# Crystals that contain hydrogen: effective hole mass and minimum direct gap

Here we look at 11 crystals that contain hydrogen. Their effective hole mass and minimum direct gap were calculated with PBE, using CP2K, and are given in the table. The geometries were relaxed first, using PBEsol, and then kept fixed for these calculations.

| crystal | structure | hole mass (mₑ) | minimum direct gap (eV) |
|---|---|---|---|
| CdSiH2O4 | Pm | 1.266 | 2.614 |
| MgZnH2F2 | Cmmm | 0.757 | 1.061 |
| ScHO2 | Pnma | 2.079 | 4.749 |
| YHO2 | Pnma | 2.850 | 5.073 |
| LuH3O3 | P6_3 | 1.089 | 4.272 |
| MgTeH2O5 | C2/c | 2.705 | 2.654 |
| AlHO2 | Pnma | 2.154 | 6.028 |
| CdGeH2O4 | Pm | 1.499 | 1.484 |
| SrZnH2F2 | Cmmm | 0.416 | 0.842 |
| TiWH2O6 | R3 | 1.014 | 2.501 |
| TiCdH2O4 | Pm | 1.091 | 2.627 |

Looking at the effective hole mass, the two ends are YHO2 (2.850 mₑ) and SrZnH2F2 (0.416 mₑ). Most of the time, the crystals whose minimum direct gap is larger are also the ones whose effective hole mass is larger.

This does not hold for LuH3O3 and CdGeH2O4, though: the minimum direct gap of LuH3O3 is larger (4.272 eV compared with 1.484 eV), yet its effective hole mass is smaller than that of CdGeH2O4 (1.089 mₑ compared with 1.499 mₑ). The same thing happens with ScHO2 and MgTeH2O5. Even though ScHO2 has the larger minimum direct gap, at 4.749 eV versus 2.654 eV, its effective hole mass is smaller: 2.079 mₑ for ScHO2 and 2.705 mₑ for MgTeH2O5. Although CdSiH2O4 and MgTeH2O5 are very close in minimum direct gap, at 2.614 eV and 2.654 eV, their effective hole masses of 1.266 mₑ and 2.705 mₑ are far apart.